This table contains the bulk modulus, density and shear modulus of 10 crystals that contain arsenic. All values were obtained from calculations with GFN1-xTB in tblite.

| crystal | structure | bulk modulus (GPa) | density (g/cm³) | shear modulus (GPa) |
|---|---|---|---|---|
| In3TlAs4 | P3m1 | 49.1 | 6.1 | 16 |
| AlGa4As5 | Cm | 55.8 | 4.8 | 29 |
| Ga6As4PN | Cm | 62.7 | 4.9 | 33 |
| Al3Ga3As5P | Cm | 63.0 | 4.3 | 30 |
| Ga3AsP2 | Imm2 | 64.9 | 4.2 | 35 |
| Ga6As3P2N | P31m | 65.2 | 4.7 | 35 |
| Ga5InAs3P3 | Cm | 65.5 | 4.6 | 33 |
| Al5GaAs3P3 | Cm | 67.3 | 3.3 | 33 |
| Al4As3N | Pmm2 | 69.3 | 3.9 | 30 |
| Al2AsP | Pmmm | 88.3 | 3.9 | 34 |

The highest density in the table belongs to In3TlAs4, at 6.1 g/cm³, while the lowest is that of Al5GaAs3P3, at 3.3 g/cm³. The density and the bulk modulus tend to move in opposite directions: crystals with a higher density mostly show a lower bulk modulus.

Ga6As3P2N departs from this tendency: its density is higher than that of Al3Ga3As5P (4.7 g/cm³ against 4.3 g/cm³), yet its bulk modulus is higher (65.2 GPa against 63.0 GPa). Separating the 5 crystals that contain aluminium from the remainder gives mean values of the density of 4.0 g/cm³ and 4.9 g/cm³, respectively.